Crystals that contain ruthenium: mean nearest-neighbour distance, density and formation energy

For each of 15 crystals that contain ruthenium the table gives mean nearest-neighbour distance, density and formation energy from SevenNet-l3i5 calculations run in SevenNet 0.13.0.

| crystal | mean nearest-neighbour distance (Å) | density (g/cm³) | formation energy (eV/atom) |
|---|---|---|---|
| TiCo2RuSi8 (P4/mmm) | 2.37 | 4.7 | −0.39 |
| Mg3Ru2 (P4_132) | 2.72 | 5.4 | −0.11 |
| CoPdRu2Si8 (R3m) | 2.38 | 5.6 | −0.39 |
| YRu2Si2 (I4/mmm) | 2.54 | 6.8 | −0.92 |
| FeRuSiP (Pm) | 2.31 | 7.2 | −0.59 |
| CoRuSi2Sb2 (R3m) | 2.53 | 7.4 | −0.29 |
| CoNi2Ru3Si3 (I-4m2) | 2.37 | 7.6 | −0.01 |
| Ga2Ru (P4/mmm) | 2.55 | 7.8 | −0.43 |
| Mn3FeRu2As3 (Amm2) | 2.44 | 8.4 | −0.25 |
| Ru4Si3Ge (R3) | 2.41 | 8.5 | −0.55 |
| Ru3OsB8 (Amm2) | 1.95 | 8.8 | −0.28 |
| MnRuGe (P6_3/mmc) | 2.51 | 9.3 | −0.18 |
| NbRu (P4/mmm) | 2.77 | 10.0 | −0.18 |
| Co3Ru4 (R-3m) | 2.59 | 10.8 | 0.11 |
| TiTaRu2 (P4/mmm) | 2.70 | 11.7 | −0.58 |

Co3Ru4 has the highest formation energy in the table (0.11 eV/atom), and YRu2Si2 has the lowest formation energy (−0.92 eV/atom). No pattern connecting formation energy and density emerges from this table. For FeRuSiP, the formation energy is −0.59 eV/atom and the density is 7.2 g/cm³. For TiTaRu2, they are −0.58 eV/atom and 11.7 g/cm³. The formation energies nearly agree, while the densities do not.